Calculated values of mean nearest-neighbour distance, minimum optical phonon frequency and maximum zone-centre phonon frequency without LO shift are given for 13 crystals that contain magnesium. All calculations were carried out in SevenNet 0.13.0 at the SevenNet-l3i5 level.

| crystal | structure | mean nearest-neighbour distance (Å) | min. optical phonon at Γ (cm⁻¹) | max. phonon at Γ, no LO shift (cm⁻¹) |
|---|---|---|---|---|
| MgNiBi | half-Heusler | 2.72 | 141.93 | 223 |
| Mg2Cd2TeS3 | Pmmm | 2.71 | −70.73 | 247 |
| Mg3Ag2P2Te | P4/mmm | 2.80 | −103.60 | 265 |
| MgCuP | Pnma | 2.47 | 70.91 | 296 |
| CaMg2N2 | P-3m1 | 2.23 | 187.86 | 490 |
| MgZn2SnO4 | P3m1 | 2.03 | 39.97 | 545 |
| MgHg7O8 | Cm | 2.08 | −25.74 | 559 |
| Mg2ZnGeO4 | R3m | 2.16 | −98.28 | 573 |
| MgPtO2 | R-3m | 1.95 | 114.67 | 739 |
| LaMg2NbO6 | Fm-3m | 2.23 | −273.68 | 821 |
| Mg2TiSnO6 | P4mm | 1.94 | −104.56 | 829 |
| MgNb2SnO8 | Amm2 | 1.94 | −150.30 | 840 |
| Mg2NbAlO6 | Fm-3m | 2.04 | −313.76 | 955 |

A tendency is seen for the maximum zone-centre phonon frequency without LO shift to be lower where the minimum optical phonon frequency is higher. An exception to this tendency is MgPtO2: its minimum optical phonon frequency is higher than that of Mg3Ag2P2Te (114.67 cm⁻¹ against −103.60 cm⁻¹), yet its maximum zone-centre phonon frequency without LO shift is higher (739 cm⁻¹ against 265 cm⁻¹). Another exception is given by CaMg2N2 and Mg2Cd2TeS3. Although the minimum optical phonon frequency of CaMg2N2 is higher than that of Mg2Cd2TeS3 (187.86 cm⁻¹ against −70.73 cm⁻¹), the maximum zone-centre phonon frequency without LO shift of CaMg2N2 is higher (490 cm⁻¹ against 247 cm⁻¹). At the upper end of the range of minimum optical phonon frequency lies CaMg2N2 with 187.86 cm⁻¹. At the lower end lies Mg2NbAlO6 with −313.76 cm⁻¹. The phonon frequencies are tabulated with imaginary values written as negative numbers. Any negative value therefore marks the structure as unstable in this form.